# Crystals that contain sulfur and their calculated volume per atom, band gap and density

The table lists the volume per atom, band gap and density of 9 crystals that contain sulfur, as calculated with rev-vdW-DF2 in Quantum ESPRESSO. The column of mean atomic mass requires no calculation, as it is determined by the formula.

\begin{tabular}{lrrrr}
\hline
crystal & volume per atom (Å³) & band gap (eV) & mean atomic mass (u) & density (g/cm³) \\
\hline
TaWTe3S (P3m1) & 24.2 & 0.0 & 129.94 & 8.9 \\
Bi2Sb2TeSe2S3 (Pm) & 27.5 & 0.3 & 104.32 & 6.3 \\
PtSeS (C2/m) & 19.4 & 0.0 & 102.04 & 8.7 \\
Mo2TeSe2S (Pm) & 21.1 & 0.6 & 84.92 & 6.7 \\
WMoTeS3 (Cm) & 19.9 & 0.6 & 83.93 & 7.0 \\
WSO (P-6m2) & 14.6 & 0.0 & 77.30 & 8.8 \\
TaNb3S8 (R3m) & 19.3 & 0.0 & 59.68 & 5.1 \\
Fe2SeS (P4mm) & 17.0 & 0.0 & 55.68 & 5.4 \\
BaPbC2S2N2Cl2 (Pm) & 21.7 & 2.8 & 53.16 & 4.1 \\
\hline
\end{tabular}

The table shows a tendency for the density to be higher in crystals whose mean atomic mass is higher. The tendency does not hold for every pair. For Bi2Sb2TeSe2S3, the mean atomic mass is higher than for WSO (104.32 u and 77.30 u), but the density is lower (6.3 g/cm³ and 8.8 g/cm³). Density is the mean atomic mass divided by the volume per atom. The volume per atom is 27.5 Å³ for Bi2Sb2TeSe2S3 and 14.6 Å³ for WSO, so the atoms of Bi2Sb2TeSe2S3, though heavier, are spread over enough room to give it the lower density. The mean density is 8.2 g/cm³ for the 3 crystals that contain tungsten and 6.0 g/cm³ for the others. The highest density in the table belongs to TaWTe3S, at 8.9 g/cm³, and the lowest to BaPbC2S2N2Cl2, at 4.1 g/cm³.

These calculations say nothing about whether each crystal can be made. Some of them exist only on paper.